Crystals that contain fluorine: density and volume per atom

The table lists the density and volume per atom of 12 crystals that contain fluorine, calculated with PBE in VASP. Unlike the other columns, the mean atomic mass comes from the formula alone.

```
crystal           mean atomic mass (u)  density (g/cm³)  volume per atom (Å³)
DyMgF (P4mm)                        69            4.796                 23.75
Ca3BF (Pm-3m)                       30            1.750                 28.48
BaMnF2 (P3m1)                       58            5.007                 19.09
Zr3SiF2 (P6/mmm)                    57            4.780                 19.67
AgRhF4 (P-6m2)                      48            5.918                 13.41
SnF3 (Pm-3n)                        44            6.472                 11.27
TaF4 (F-43m)                        51            7.660                 11.14
CdF4 (Im-3m)                        38            4.339                 14.42
K3HF4 (P1)                          24            2.277                 17.71
Ta2AlF3 (P-62m)                     74            7.982                 15.46
Si5F (P-62m)                        27            3.085                 14.30
LaNbF2 (P4/nmm)                     67            6.434                 17.41
```

A higher density tends to go with a higher mean atomic mass. Compare SnF3 with DyMgF: density 6.472 g/cm³ against 4.796 g/cm³, mean atomic mass 44 u against 69 u. The density of SnF3 is higher, and still its mean atomic mass is lower. The lower density of DyMgF compared with SnF3 comes from its volume per atom, 23.75 Å³ against 11.27 Å³. This more than offsets its heavier atoms. At 7.982 g/cm³, the density of Ta2AlF3 is the highest in the table. At 1.750 g/cm³, that of Ca3BF is the lowest. SnF3 and LaNbF2 have nearly the same density, 6.472 g/cm³ and 6.434 g/cm³, but clearly different mean atomic masses, 44 u and 67 u.

PBE usually gives volumes slightly larger than measured, and so densities slightly too low.